### Crystals that contain rubidium: mean nearest-neighbour distance and density

For 6 crystals that contain rubidium I ran PET-OMat-S calculations in UPET to get the mean nearest-neighbour distance and density. The values are in the table. I took the mean atomic mass from the formula, not from the calculations.

| crystal | mean nearest-neighbour distance (Å) | density (g/cm³) | mean atomic mass (u) |
|---|---|---|---|
| Rb2MnS2 (Ibam) | 2.82 | 3.16 | 58 |
| RbAu (CsCl type) | 3.63 | 6.35 | 141 |
| RbVCl3 (P6_3/mmc) | 2.71 | 2.91 | 49 |
| Rb2MnTe2 (Ibam) | 3.16 | 3.90 | 96 |
| RbLiF2 (C2/c) | 2.11 | 3.28 | 33 |
| Rb2MnSe2 (Ibam) | 2.95 | 3.72 | 77 |

The mean nearest-neighbour distance of RbAu, 3.63 Å, is the largest mean nearest-neighbour distance here, while that of RbLiF2, 2.11 Å, is the smallest mean nearest-neighbour distance. Ordering the table by the mean atomic mass also orders it by the mean nearest-neighbour distance, row for row. Going down the group in the series Rb2MnS2 2.82 Å, Rb2MnSe2 2.95 Å, Rb2MnTe2 3.16 Å, the mean nearest-neighbour distance rises at each step.